Calculated longitudinal speed of sound, formation energy and elastic constant C11 of crystals that contain sulfur

The table lists longitudinal speed of sound, formation energy and elastic constant C11 for 21 crystals that contain sulfur, calculated with MACE-MPA-0 in MACE.

| crystal | structure | longitudinal speed of sound (km/s) | formation energy (eV/atom) | C11 (GPa) |
|---|---|---|---|---|
| NdTiSO2 | P4/mmm | 6.0 | -2.55 | 237.7 |
| Ge4Se3S | Pm-3m | 4.5 | -0.21 | 159.7 |
| AlGaS3 | R-3 | 5.8 | -0.74 | 148.0 |
| GaIn3S6 | R3 | 4.7 | -0.50 | 118.5 |
| SnS | rock salt | 4.2 | -0.40 | 117.5 |
| Y4P2S3 | P-6m2 | 5.2 | -1.54 | 115.5 |
| VCuS2 | P-3m1 | 4.7 | -0.55 | 111.8 |
| ZnCu3S4 | P3m1 | 4.9 | -0.32 | 107.5 |
| CuPbS2 | P4/mmm | 3.9 | -0.05 | 97.8 |
| PtPbTeS | R3m | 2.7 | -0.22 | 88.9 |
| Zn3Cd2Se4S | R3m | 3.9 | -0.68 | 81.2 |
| Cu3SbS4 | P-43m | 4.4 | -0.23 | 79.3 |
| Mg3HgSeS3 | P3m1 | 4.5 | -1.06 | 75.6 |
| Eu2TeS | P4/mmm | 3.5 | -1.81 | 74.7 |
| CdSnSeS | P4/mmm | 3.6 | -0.42 | 70.6 |
| LiInS2 | P3m1 | 4.1 | -0.86 | 63.1 |
| Cd3Te2S | I-4m2 | 3.3 | -0.52 | 61.4 |
| In3Te2S | P-3m1 | 2.9 | -0.33 | 57.8 |
| CaCdHg6S8 | P-42m | 3.2 | -0.41 | 55.3 |
| NaCu3SO | R3m | 3.7 | -0.55 | 48.9 |
| Rb4VS4 | P-43m | 2.2 | -1.05 | 22.2 |

Of all entries, NdTiSO2 has the highest elastic constant C11, at 237.7 GPa, and Rb4VS4 the lowest, at 22.2 GPa. Broadly, a crystal with a higher longitudinal speed of sound also has a higher elastic constant C11. One case against the tendency is LiInS2 versus PtPbTeS: longitudinal speed of sound 4.1 km/s against 2.7 km/s, but elastic constant C11 63.1 GPa against 88.9 GPa, so the elastic constant C11 of LiInS2 is lower.